## Surface energy, electron affinity, ionisation energy and mean nearest-neighbour distance calculated for films with (010) faces

The following table contains calculated values of surface energy, electron affinity, ionisation energy and mean nearest-neighbour distance for 18 films with (010) faces. The calculations were carried out in GPAW 26.7.0 with PBE.

```
crystal          crystal structure    film  surface energy (J/m²)  electron affinity (eV)  ionisation energy (eV)  mean nearest-neighbour distance (Å)
BaI2(010)                     Pnma  10.9 Å                  0.053                    2.56                   6.662                               3.4847
CsRbLu2Se4(010)               C2/m   8.4 Å                  0.394                    2.20                   4.309                               2.9181
Pb5TeS4(010)                  C2/m   8.6 Å                  0.212                    3.43                   4.723                               2.7769
ZnHg2Te3(010)                 Imm2  20.6 Å                  0.124                    4.64                   4.995                               2.7333
Ge2SnTe2Se(010)                 Cm   6.3 Å                  0.275                    4.06                   4.825                               2.6679
GaIn2SbAs2(010)               Imm2  13.1 Å                  0.470                    4.13                   4.572                               2.5931
SnS(010)                      Pnma   8.0 Å                  0.334                    4.00                   5.049                               2.5608
Ga2In3As5(010)                  Cm   8.5 Å                  0.461                    4.03                   4.931                               2.5540
Ga3SbAs2(010)                 Imm2  12.5 Å                  0.563                    4.02                   4.594                               2.5261
TaNbAsP(010)                  Imm2   3.4 Å                  1.774                    4.75                   4.845                               2.4583
InCuSeS(010)                    Cc  12.1 Å                  0.339                    4.54                   5.027                               2.3760
Zn4TeSeS2(010)                  Cm   6.1 Å                  0.323                    3.65                   5.703                               2.3652
Ag2GeS3(010)                Cmc2_1   3.5 Å                  0.172                    3.98                   5.424                               2.2725
Sr2HfO4(010)                  Pbam  10.3 Å                  1.090                    1.49                   4.363                               2.1910
Mg4CdO5(010)                  Immm   4.4 Å                  0.697                    2.99                   5.122                               2.1441
SrMgF4(010)                 Cmc2_1  22.1 Å                  0.358                    1.59                   7.930                               2.0718
GeSnN2(010)                   Ima2  11.7 Å                  0.999                    3.79                   4.442                               1.9468
HfSiO4(010)                   Cmmm   9.8 Å                  1.354                    5.65                   6.768                               1.8754
```

The electron affinity ranges from 1.49 eV for Sr2HfO4(010) to 5.65 eV for HfSiO4(010). From these values, no clear connection between electron affinity and surface energy can be drawn.